For 14 films that contain tin, we collect here the minimum direct gap and ionisation energy as obtained from PBEsol calculations carried out in GPAW 26.7.0.

| crystal | crystal structure | film | minimum direct gap (eV) | ionisation energy (eV) |
|---|---|---|---|---|
| SnSiO4(010) | P2_1/c | 4.6 Å | 2.2 | 8.101 |
| SnO2(100) | P4_2/mnm | 4.8 Å | 2.0 | 8.063 |
| GeSnO4(001) | P2_1/c | 4.9 Å | 1.2 | 7.396 |
| MgSnO3(001) | C2/m | 12.0 Å | 2.2 | 7.124 |
| Na4SnS4(001) | P-42_1c | 6.9 Å | 2.1 | 5.930 |
| TiSnSe4(110) | Imma | 7.8 Å | 0.2 | 5.718 |
| GeSnPCl(11-20) | R3m | 5.9 Å | 0.6 | 4.843 |
| ZnSnSbAs(110) | – | 9 Å, As at the surface | 0.6 | 4.766 |
| Sn3Te2Se(010) | C2/m | 13.1 Å | 0.4 | 4.423 |
| SiSn(001) | Pmma | 12.1 Å, H-capped | 0.3 | 4.376 |
| SnPb2TeSe2(010) | Imm2 | 9.3 Å | 0.5 | 4.275 |
| SiGeSn(001) | C2/m | 10.7 Å, H-capped | 0.2 | 4.217 |
| Si2Ge3Sn(010) | Imm2 | 18.2 Å, H-capped | 0.4 | 4.136 |
| NaSnN(11-20) | P6_3mc | 6.6 Å | 0.8 | 3.435 |

A larger minimum direct gap generally goes along with a higher ionisation energy in this set. Among the departures from this tendency is NaSnN(11-20). Its minimum direct gap of 0.8 eV exceeds the 0.2 eV of TiSnSe4(110), whereas its ionisation energy (3.435 eV) is lower than the 5.718 eV found for TiSnSe4(110).